**Calculated estimated Vickers hardness, transverse speed of sound, minimum direct gap and mean nearest-neighbour distance of crystals that contain arsenic**

The table lists the estimated Vickers hardness, transverse speed of sound, minimum direct gap and mean nearest-neighbour distance of 14 crystals that contain arsenic, calculated with PBEsol in Quantum ESPRESSO.

```
crystal     structure  estimated Vickers hardness (GPa)  transverse speed of sound (km/s)  minimum direct gap (eV)  mean nearest-neighbour distance (Å)
B3AsP2           Pmm2                             22.64                             6.252                      1.2                                 1.97
B3SbAsP          Imm2                             17.66                             4.803                      0.5                                 2.06
AlB2AsP2        I-4m2                             13.40                             5.083                      0.6                                 2.08
AlB2AsP2         P3m1                              7.51                             3.751                      1.4                                 2.07
AlGa2AsP2       I-4m2                              7.10                             3.435                      1.4                                 2.38
Al4AsP3         P-4m2                              6.70                             4.036                      1.4                                 2.38
Al4AsP3           R3m                              6.69                             4.035                      2.1                                 2.38
AlGa2As3        I-4m2                              6.31                             2.965                      0.8                                 2.45
Al3As2P          Imm2                              6.30                             3.562                      1.5                                 2.40
Al4As3P          Pmm2                              6.22                             3.488                      1.3                                 2.42
Ga3SbAsP         Imm2                              6.06                             2.800                      0.3                                 2.46
Al4SbAs2P       P-42m                              5.69                             3.236                      0.5                                 2.45
Al2GaSb2As      I-4m2                              4.95                             2.675                      0.4                                 2.57
In3AsP2         I-4m2                              4.57                             2.441                      0.2                                 2.56
```

The transverse speed of sound tends to fall as the mean nearest-neighbour distance rises across the table. An exception appears when Al4AsP3 (P-4m2) is compared with AlB2AsP2 (P3m1). With a mean nearest-neighbour distance of 2.38 Å against 2.07 Å, Al4AsP3 (P-4m2) has the larger mean nearest-neighbour distance, while its transverse speed of sound (4.036 km/s) is higher than that of AlB2AsP2 (P3m1) (3.751 km/s). For the 4 crystals that contain boron, the mean transverse speed of sound is 4.972 km/s, against 3.267 km/s for the rest.